Transverse speed of sound, mean nearest-neighbour distance and elastic constant C44 of crystals of space group R3m

The table lists transverse speed of sound, mean nearest-neighbour distance and elastic constant C44 for 8 crystals of space group R3m. All values are calculated with PBEsol in the unnamed plane-wave code.

```
crystal    transverse speed of sound (km/s)  mean nearest-neighbour distance (Å)  C44 (GPa)
RbLuAsI                                 1.7                               3.0168       14.9
Cd3Hg2Te5                               1.5                               2.8123       12.2
Ga7Sb6As                                2.4                               2.6014       28.6
Ga5SbAsP3                               2.9                               2.3960       38.1
YSc3InN5                                4.8                               2.2719      114.0
Ga3B2P5                                 4.2                               2.1308       60.9
Ti7VC4                                  3.9                               2.0491       56.4
ZnSiN2                                  4.4                               1.7771       77.1
```

On the whole, the higher the elastic constant C44, the smaller the mean nearest-neighbour distance. Against the trend, YSc3InN5 has a higher elastic constant C44 than Ti7VC4, 114.0 GPa against 56.4 GPa, while its mean nearest-neighbour distance of 2.2719 Å is larger than the 2.0491 Å of Ti7VC4. RbLuAsI tops the table in mean nearest-neighbour distance with 3.0168 Å, and ZnSiN2 comes last with 1.7771 Å.